This table gathers calculated formation energy, birefringence and minimum optical phonon frequency for 11 crystals of three elements. The calculations were done in the unnamed plane-wave code with PBEsol.

```
crystal,structure,formation energy (eV/atom),"birefringence, extraordinary less ordinary index",min. optical phonon at Γ (cm⁻¹)
HfGeO4,I4_1/a,-2.67,-0.0650,139.94
HfTiO4,I4_1md,-3.29,0.1725,63.79
K2SiF6,Fm-3m,-3.19,0.0000,44.12
Ba4MgO5,I4/m,-2.46,0.0102,-224.07
Na6CdBr8,Fm-3m,-1.54,0.0000,50.32
Ba4PbO5,I4/m,-2.30,0.1478,-218.46
Mg3ZnS4,P-43m,-1.26,0.0000,102.64
SrMg2F6,P-3m1,-3.52,0.0000,32.09
GaIn3O6,R3,-1.68,-0.0556,125.78
ScAlO3,R3c,-3.32,-0.0628,235.95
Ca5Br8Cl2,P4/n,-2.23,-0.0281,36.75
```

The highest birefringence belongs to HfTiO4 (0.1725). The lowest birefringence belongs to HfGeO4 (-0.0650). On the whole, the minimum optical phonon frequency goes down as the birefringence goes up: where the birefringence is higher, the minimum optical phonon frequency tends to be lower. HfTiO4 and SrMg2F6 go against this. Although HfTiO4 has the higher birefringence of the two, 0.1725 against 0.0000, its minimum optical phonon frequency is higher, 63.79 cm⁻¹ against 32.09 cm⁻¹. A similar exception appears for Mg3ZnS4 and Ca5Br8Cl2. Here the birefringence of Mg3ZnS4 is higher, 0.0000 against -0.0281 for Ca5Br8Cl2, but the minimum optical phonon frequency of Mg3ZnS4 is higher: 102.64 cm⁻¹ compared with 36.75 cm⁻¹. Imaginary phonon frequencies are listed in the table as negative numbers. Where one appears, the structure is not stable in this form.